Below, the degree of spin polarisation near the Fermi level, formation energy and density of states near the Fermi level are listed for 12 crystals that contain manganese. These values were obtained from calculations with PBE in VASP 6.6.1.

```
crystal      structure  degree of spin polarisation (%)  formation energy (eV/atom)  DOS within 0.2 eV of the Fermi level (states/eV per atom)
MnPd3           I4/mmm                              5.4                      -0.219                                                      0.867
MnCo3             C2/m                              7.4                       0.091                                                      1.611
Sr2MnReSb4       I-4m2                             10.3                      -0.321                                                      0.528
MnCrAs2          P-3m1                             11.7                      -0.208                                                      0.632
HfMn           WC type                             13.2                       0.244                                                      0.975
Mn3Zn2Cr3C2      P-4m2                             19.6                       0.031                                                      0.846
Mn3CoSi4            R3                             24.8                      -0.494                                                      0.641
MnCrB8            P2/m                             32.1                      -0.301                                                      0.177
MnFeW2          P4/mmm                             43.6                       0.143                                                      1.107
MnFe2Ni5          Pmmm                             56.8                      -0.044                                                      0.897
MnCo2RuGe2       P-3m1                             70.7                      -0.219                                                      0.436
MnFeO3             R-3                            100.0                      -1.526                                                      0.379
```

The formation energy is highest for HfMn (0.244 eV/atom) and lowest for MnFeO3 (-1.526 eV/atom). Where the density of states near the Fermi level is higher, the formation energy is mostly higher too. Against this tendency, Mn3CoSi4 has a higher density of states near the Fermi level than MnCo2RuGe2 (0.641 states/eV per atom against 0.436 states/eV per atom) and still a lower formation energy (-0.494 eV/atom against -0.219 eV/atom).